# Results for crystals that contain oxygen: minimum direct gaps

The table lists the minimum direct gaps of 7 crystals that contain oxygen, calculated with PBEsol in SIESTA 5.4.2. Structure relaxation had been done earlier with PBE. Unlike the other columns, the mean atomic mass came from the formula rather than from the calculations.

| crystal | mean atomic mass (u) | minimum direct gap (eV) |
|---|---|---|
| HfWO5 (Pm) | 63.19 | 0.683 |
| WMoO6 (Cmm2) | 46.97 | 1.005 |
| BaCaTi2O6 (Fm-3m) | 36.91 | 1.723 |
| Sc2TiSiO7 (Cm) | 25.26 | 4.014 |
| Zr3HfO8 (I-42m) | 48.35 | 4.115 |
| YAlO3 (Imma) | 32.78 | 4.309 |
| SiO2 (Pna2_1) | 20.03 | 5.770 |

Where the minimum direct gap was larger, the mean atomic mass was usually lower. Zr3HfO8 and BaCaTi2O6 went against this tendency. Zr3HfO8 had the larger minimum direct gap (4.115 eV against 1.723 eV), yet its mean atomic mass (48.35 u) was higher than that of BaCaTi2O6 (36.91 u).